# Gap between filled and empty levels and maximum atomic spin moment of point defects in crystals that contain caesium

For each of 13 point defects in crystals that contain caesium, the table shows the gap between filled and empty levels and maximum atomic spin moment. These are calculated values (HSE06, VASP). Before the calculations, each structure was relaxed with PBE.

| crystal | crystal structure | defect | gap between filled and empty levels (eV) | max. spin moment of an atom (μB) |
|---|---|---|---|---|
| CsCdF3 | R-3m | Sr-doped, +3% biaxial strain in the (111) plane, cell of 40 atoms | 0.000 | 0.053 |
| CsI | CsCl type | I vacancy, cell of 31 atoms | 0.341 | 0.006 |
| CsBr | I4/mmm | H interstitial, −1.5% biaxial strain in the (001) plane, cell of 33 atoms | 3.860 | 0.363 |
| CsAlBr4 | Pnma | Br vacancy (site 2 of 3), cell of 23 atoms | 2.060 | 0.225 |
| Cs2CoNiCl6 | P-3m1 | Cl vacancy, cell of 29 atoms | 1.309 | 2.682 |
| Cs2CrAgCl6 | P-3m1 | Cl vacancy, cell of 29 atoms | 2.391 | 3.683 |
| Cs3La3Si2I4 | Cc | Hf-doped, cell of 24 atoms | 0.649 | 0.226 |
| Cs2Rb2BrCl3 | Pmm2 | Rb interstitial, +0.8% biaxial strain in the (100) plane, cell of 33 atoms | 0.000 | 0.025 |
| Cs6ZnCdBr10 | I-42m | Br vacancy (next to 8 Br and 6 Cs), cell of 35 atoms | 0.000 | 0.097 |
| Cs6InAs3 | P2_1/m | Hg-doped, cell of 40 atoms | 0.587 | 0.164 |
| Cs2Rb2PCl | R-3m | Se-doped, cell of 24 atoms | 0.335 | 0.136 |
| CsCl | rock salt | S-doped, cell of 32 atoms | 1.915 | 0.508 |
| CsKTeCl6 | F-43m | Cl vacancy, cell of 35 atoms | 1.688 | 0.406 |

On the whole, the maximum atomic spin moment and the gap between filled and empty levels rise together, though not in every case. The Cl vacancy in Cs2CoNiCl6 and the H interstitial in CsBr go against this. The Cl vacancy in Cs2CoNiCl6 has the larger maximum atomic spin moment (2.682 μB against 0.363 μB), yet its gap between filled and empty levels is smaller (1.309 eV against 3.860 eV). Here is a further case. The I vacancy in CsI has a maximum atomic spin moment of 0.006 μB and a gap between filled and empty levels of 0.341 eV. The Br vacancy in Cs6ZnCdBr10 has a larger maximum atomic spin moment of 0.097 μB, yet its gap between filled and empty levels is smaller, at 0.000 eV.